Minimum direct gaps across crystals of two elements

Calculations with PBE+D3(BJ) in SIESTA supplied the minimum direct gaps shown for the 8 crystals of two elements in this table. Before these calculations, each structure was relaxed with PBE. Unlike the other columns, the mean atomic mass comes from the formula alone and not from the calculations.

| crystal | structure | minimum direct gap (eV) | mean atomic mass (u) |
|---|---|---|---|
| SiO2 | C222_1 | 5.988 | 20.0 |
| SiO2 | rutile | 4.933 | 20.0 |
| Si3N4 | P31c | 4.648 | 20.0 |
| SiC | R3m | 2.941 | 20.0 |
| Ga2O3 | C2/m | 1.920 | 37.5 |
| Ga2S3 | Cc | 1.638 | 47.1 |
| GeO2 | rutile | 0.935 | 34.9 |
| Sr2Ge | Pnma | 0.409 | 82.6 |

At 5.988 eV, the minimum direct gap of SiO2 (C222_1) is the largest listed, whereas that of Sr2Ge, at 0.409 eV, is the smallest. The minimum direct gap and the mean atomic mass largely move against each other, and a lower mean atomic mass is found mostly among the crystals whose minimum direct gap is larger. Among the crystals that break the pattern are Ga2O3 and GeO2, where a larger minimum direct gap for Ga2O3 (1.920 eV against 0.935 eV) goes with a higher mean atomic mass (37.5 u against 34.9 u). The 4 crystals that contain silicon have a mean minimum direct gap of 4.627 eV, while the remaining ones average 1.226 eV.